### Density, formation energy and volume per atom for crystals of space group P-6m2

For 7 crystals of space group P-6m2 we ran r2SCAN calculations in the unnamed code. The table shows the resulting density, formation energy and volume per atom.

```
crystal,density (g/cm³),formation energy (eV/atom),volume per atom (Å³)
Ta6AlSnC4,13.005,-0.5896,13.6
Ta6AlGeC4,12.983,-0.6325,13.1
Ta6AlSiC4,12.649,-0.6465,13.0
AlRu5,10.865,-0.1307,13.6
In3AuPd4,10.745,-0.0295,18.7
K3Au3Bi2,7.786,-0.0835,30.0
Ca6InAg,2.941,-0.1485,32.7
```

Crystals with a larger volume per atom tend to have a higher formation energy as well, though not in every case. Compare Ca6InAg with In3AuPd4: Ca6InAg has a larger volume per atom (32.7 Å³ versus 18.7 Å³), and still its formation energy of -0.1485 eV/atom is lower than the -0.0295 eV/atom of In3AuPd4. Among these crystals, In3AuPd4 has the highest formation energy (-0.0295 eV/atom) and Ta6AlSiC4 the lowest (-0.6465 eV/atom).